This table holds calculated values of the effective hole mass, formation energy and minimum direct gap for 9 crystals that contain potassium. The calculations were done in VASP 6.6.1 at the PBEsol level.

\begin{tabular}{lrrr}
\hline
crystal & hole mass (mₑ) & formation energy (eV/atom) & minimum direct gap (eV) \\
\hline
KZnAs (P6\_3/mmc) & 0.080 & -0.44 & 0.38 \\
KY3TeSeS3 (P-6) & 0.722 & -1.32 & 1.06 \\
K2VAgTe4 (Fddd) & 0.753 & -0.53 & 0.63 \\
KLaS2 (R-3m) & 0.760 & -1.92 & 2.76 \\
K6NbVSe8 (R3) & 1.077 & -1.03 & 1.28 \\
KScSn2O6 (P4/mmm) & 1.464 & -1.94 & 2.25 \\
KHf2BiO6 (Amm2) & 1.721 & -2.79 & 3.91 \\
KYPdO3 (Imm2) & 1.953 & -1.97 & 0.87 \\
RbKAl2Br8 (Cmmm) & 2.412 & -1.37 & 2.22 \\
\hline
\end{tabular}

For the minimum direct gap, the two extremes are KHf2BiO6, at 3.91 eV, and KZnAs, at 0.38 eV. There is a general tendency for the minimum direct gap to be smaller in crystals whose formation energy is higher. Not every pair follows this. Although RbKAl2Br8 has a higher formation energy than KYPdO3 (−1.37 eV/atom against −1.97 eV/atom), its minimum direct gap is larger (2.22 eV against 0.87 eV). Whether every one of these crystals can be made is not something these calculations can answer. Some exist only as calculated structures.